# Distance to the site's neighbours and change in volume per atom of point defects in crystals that contain molybdenum

Calculations with PBEsol in the unnamed code give the distance to the site's neighbours and change in volume per atom of 10 point defects in crystals that contain molybdenum, collected in the table below.

| crystal | crystal structure | defect | mean distance to neighbours (Å) | change in volume (%) |
|---|---|---|---|---|
| ZrHfWMo3 | R3m | Re-doped, cell of 24 atoms | 2.653 | -0.149 |
| InMo6As | Pm-3 | Ga-doped, cell of 32 atoms | 2.738 | -1.139 |
| Ti2WMoSi4 | Pmm2 | 12.5% Ge, +1.5% biaxial strain in the (001) plane | 2.778 | 0.900 |
| Ir3Mo | P6_3/mmc | Ag-doped, cell of 24 atoms | 2.753 | 0.657 |
| CrMo3N4 | P-3m1 | Co-doped, cell of 32 atoms | 2.092 | 0.449 |
| TaMoN2 | P-6 | 11.1% Nb | 2.154 | -0.023 |
| Nb2AlMo2C3 | P6_3/mmc | 25% Cd | 3.056 | 0.935 |
| GaMo2C | P6_3/mmc | Si-doped, cell of 32 atoms | 2.847 | -0.395 |
| Mo3P2C | R32 | B-doped, cell of 24 atoms | 2.359 | 0.562 |
| MoSn3O8 | Cmmm | 6.25% P | 2.419 | 6.203 |

Looking at distance to the site's neighbours alone, Nb2AlMo2C3 with 25% Cd leads with 3.056 Å, and Co-doped CrMo3N4 trails with 2.092 Å. No clear pattern links distance to the site's neighbours and change in volume per atom among these crystals.